Comparison of crystals of two elements by density and volume per atom

For 13 crystals of two elements, the density and volume per atom given below were calculated with PBE+SOC in the unnamed code. The mean atomic mass is not a calculated result but follows directly from the chemical formula.

```
crystal             density (g/cm³)  mean atomic mass (u)  volume per atom (Å³)
BP (zinc blende)              2.949                 20.89                  11.8
ZrB2 (P6/mmm)                 6.074                 37.61                  10.3
MnSi (rock salt)              4.849                 41.51                  14.2
SrAl3 (Cu3Au type)            3.126                 42.14                  22.4
CdF2 (fluorite)               6.066                 50.14                  13.7
MgSe (rock salt)              4.103                 51.64                  20.9
KBr (rock salt)               2.625                 59.50                  37.6
MoP (WC type)                 7.251                 63.46                  14.5
RuSi (CsCl type)              8.430                 64.58                  12.7
InAs (zinc blende)            5.323                 94.87                  29.6
MoSb (rock salt)              8.596                108.86                  21.0
BaTe (P6_3/mmc)               4.066                132.47                  54.1
PbSe (rock salt)              7.945                143.09                  29.9
```

Among these crystals, the volume per atom is largest for BaTe (54.1 Å³) and smallest for ZrB2 (10.3 Å³). Crystals with a higher mean atomic mass tend to have a larger volume per atom as well. One departure from this trend concerns RuSi and SrAl3. Although the mean atomic mass of RuSi is higher (64.58 u versus 42.14 u), its volume per atom is smaller (12.7 Å³ versus 22.4 Å³).